The table below lists the distance to the site's neighbours and change in volume per atom of 8 point defects in crystals that contain lead, calculated with GFN1-xTB in tblite.

| crystal | crystal structure | defect | mean distance to neighbours (Å) | change in volume (%) |
|---|---|---|---|---|
| PbSe | rock salt | 12.5% I | 3.146 | 4.600 |
| Si5PbC6 | P3m1 | P-doped, cell of 36 atoms | 2.236 | 3.743 |
| Si4PbC5 | P3m1 | B-doped, cell of 30 atoms | 2.026 | 1.318 |
| Si5PbN8 | R-3m | C-doped, cell of 28 atoms | 1.992 | 0.988 |
| CdPb3Te4 | R-3m | In-doped, cell of 32 atoms | 3.140 | -0.414 |
| Si3PbC4 | P3m1 | Ga-doped, cell of 32 atoms | 2.073 | -1.740 |
| Si5Sn2Pb | Cm | P-doped, cell of 32 atoms | 2.426 | -2.192 |
| CdPb4Se5 | I4/mmm | 12.5% Al | 2.891 | -2.999 |

The distance to the site's neighbours does not follow the change in volume per atom in any clear way in this set. PbSe with 12.5% I has the largest change in volume per atom in the table, 4.600 %, and CdPb4Se5 with 12.5% Al the smallest, -2.999 %.